**Band gap and mean nearest-neighbour distance of crystals of space group Cm that contain selenium**

The band gap and mean nearest-neighbour distance given here for 8 crystals of space group Cm that contain selenium are calculated values (LDA, VASP 6.6.1).

| crystal | band gap (eV) | mean nearest-neighbour distance (Å) |
|---|---|---|
| Mg2HgSeS2 | 1.508 | 2.46 |
| Zn7Te5SeS | 0.979 | 2.48 |
| ZnHg3Te2Se2 | 0.000 | 2.59 |
| Cd6TeSe5 | 0.255 | 2.62 |
| Cd3PbSe4 | 0.908 | 2.63 |
| Cs2Hg2Sb2Se3S3 | 0.911 | 2.72 |
| Ca2Sn2Te3Se3 | 0.000 | 2.80 |
| Ba2Sn2Te3Se3 | 0.000 | 2.86 |

In general, the mean nearest-neighbour distance is smaller where the band gap is larger. Although the band gap of Cs2Hg2Sb2Se3S3 (0.911 eV) is larger than that of ZnHg3Te2Se2 (0.000 eV), the mean nearest-neighbour distance of Cs2Hg2Sb2Se3S3 (2.72 Å) is larger than that of ZnHg3Te2Se2 (2.59 Å). For the 3 crystals that contain sulfur, the mean band gap is 1.133 eV. For the remaining crystals it is 0.233 eV.

As is usual for LDA, the calculated band gaps are expected to be smaller than measured gaps. These results do not show that every listed crystal can be prepared. Some of the structures are hypothetical.